Calculated densities of crystals that contain tantalum

Here we have calculated the densities for 8 crystals that contain tantalum, using PBE as the method and VASP as the program, and collected the results in a table. One column needs no calculation at all: the mean atomic mass comes straight from the formula of each crystal.

| crystal | structure | density (g/cm³) | mean atomic mass (u) |
|---|---|---|---|
| Hf4Ta | Pmmm | 11.87 | 179.0 |
| Ta5Cu | F-43m | 14.33 | 161.4 |
| ZrTa3 | Cu3Au type | 13.34 | 158.5 |
| HfTa4F | P6/mmm | 13.81 | 153.5 |
| Ta4O | P-6m2 | 10.64 | 148.0 |
| TaAs | WC type | 12.03 | 127.9 |
| Ta2NbO3 | R-3m | 9.36 | 83.8 |
| TaSiH4 | Pmmm | 7.68 | 35.5 |

Of all the crystals listed, Ta5Cu has the highest density (14.33 g/cm³) and TaSiH4 the lowest (7.68 g/cm³). The density and the mean atomic mass generally go up together here: where the density is higher, the mean atomic mass is usually higher too. The comparison of HfTa4F with Hf4Ta goes against the trend. Although HfTa4F has the higher density of the two, 13.81 g/cm³ rather than 11.87 g/cm³, its mean atomic mass is lower: 153.5 u against 179.0 u. Although the atoms of Hf4Ta are heavier, it is the less dense of the two. This is because they take up more room, with a volume per atom of 25.1 Å³ against 18.5 Å³ for HfTa4F, and density is the mean atomic mass divided by the volume per atom.